**Crystals of space group F222 that contain selenium and their calculated density and mean nearest-neighbour distance**

The table lists the density and mean nearest-neighbour distance of 6 crystals of space group F222 that contain selenium, calculated with PBEsol in VASP. The values of mean atomic mass derive from the composition, not from the calculations.

| crystal | density (g/cm³) | mean atomic mass (u) | mean nearest-neighbour distance (Å) |
|---|---|---|---|
| RbGa2TlTe2Se2 | 6.08 | 105 | 2.730 |
| Ta3NbSe16I2 | 6.29 | 98 | 2.523 |
| Na4SeSO8 | 2.94 | 24 | 1.795 |
| Ta3SbSe16I2 | 6.05 | 99 | 2.538 |
| Ag4SeSO8 | 5.68 | 48 | 1.788 |
| Ta3VSe16I2 | 6.24 | 96 | 2.509 |

The largest mean nearest-neighbour distance in the table belongs to RbGa2TlTe2Se2 (2.730 Å). The smallest belongs to Ag4SeSO8 (1.788 Å). Mean nearest-neighbour distance and mean atomic mass broadly go together in this set, with a larger mean nearest-neighbour distance usually matched by a higher mean atomic mass. The tendency does not hold for Na4SeSO8 compared with Ag4SeSO8. Although the mean nearest-neighbour distance of Na4SeSO8 is larger, 1.795 Å as opposed to 1.788 Å, its mean atomic mass of 24 u is lower than the 48 u of Ag4SeSO8.